## Computed maximum atomic spin moment, mean nearest-neighbour distance, band gap and formation energy of crystals that contain manganese

We calculated maximum atomic spin moment, mean nearest-neighbour distance, band gap and formation energy for 7 crystals that contain manganese. The runs used SCAN+rVV10 in VASP 6.6.1. Results are in the table.

| crystal | max. spin moment of an atom (μB) | mean nearest-neighbour distance (Å) | band gap (eV) | formation energy (eV/atom) |
|---|---|---|---|---|
| SrMnWO6 (P312) | 2.73 | 1.9643 | 2.69 | -2.62 |
| SrMnTeO6 (P312) | 2.71 | 1.9704 | 2.24 | -2.17 |
| SrMnSO6 (P312) | 2.68 | 1.7815 | 1.87 | -2.09 |
| MnCu3 (Cu3Au type) | 4.01 | 2.5839 | 0.00 | 0.01 |
| MnAg3 (Cu3Au type) | 4.31 | 2.8628 | 0.00 | 0.06 |
| MnAu3 (Cu3Au type) | 4.33 | 2.8577 | 0.00 | -0.22 |
| MnPt3 (Cu3Au type) | 4.02 | 2.7281 | 0.00 | -0.58 |

Crystals with a higher formation energy mostly have a smaller band gap. The formation energy neither rises nor falls all the way down the group: MnCu3 0.01 eV/atom, MnAg3 0.06 eV/atom, MnAu3 -0.22 eV/atom. For crystals that contain oxygen (3 of them), the average formation energy is -2.29 eV/atom. For the others it is -0.18 eV/atom.